Table: maximum atomic spin moment and density of states near the Fermi level, point defects in crystals that contain chromium

For each of 6 point defects in crystals that contain chromium, the maximum atomic spin moment and density of states near the Fermi level were calculated with AM05, using SIESTA 5.4.2, and are entered in the table. All crystal structures had first been relaxed with PBEsol.

| crystal | crystal structure | defect | max. spin moment of an atom (μB) | DOS within 0.4 eV of the Fermi level (states/eV per atom) |
|---|---|---|---|---|
| Mg6ZnCrO8 | P4/mmm | O vacancy (next to 2 Cr and 4 Mg), cell of 31 atoms | 3.5 | 0.07 |
| Cr3Se4 | P-1 | Se-on-Cr antisite (site 2 of 2), cell of 28 atoms | 3.0 | 0.49 |
| TaCr3Ag2S8 | R-3m | Ag-on-S antisite (next to 1 Ag and 3 Cr), cell of 28 atoms | 2.8 | 0.29 |
| CrAl2FeCo4 | R-3m | 25% Cd | 2.7 | 0.82 |
| CrSb2 | I4/mcm | Sb-on-Cr antisite, cell of 24 atoms | 2.4 | 0.67 |
| Cr3Pt | Pm-3n | Cr-on-Pt antisite, cell of 32 atoms | 0.0 | 1.27 |

Of all entries, the O vacancy in Mg6ZnCrO8 shows the largest maximum atomic spin moment (3.5 μB) and the Cr-on-Pt antisite in Cr3Pt the smallest (0.0 μB). There is a general tendency here for a larger maximum atomic spin moment to go with a lower density of states near the Fermi level. The trend fails for the Se-on-Cr antisite in Cr3Se4 and the Ag-on-S antisite in TaCr3Ag2S8. Although the maximum atomic spin moment of the Se-on-Cr antisite in Cr3Se4 is larger (3.0 μB, against 2.8 μB), its density of states near the Fermi level is higher, at 0.49 states/eV per atom against 0.29 states/eV per atom.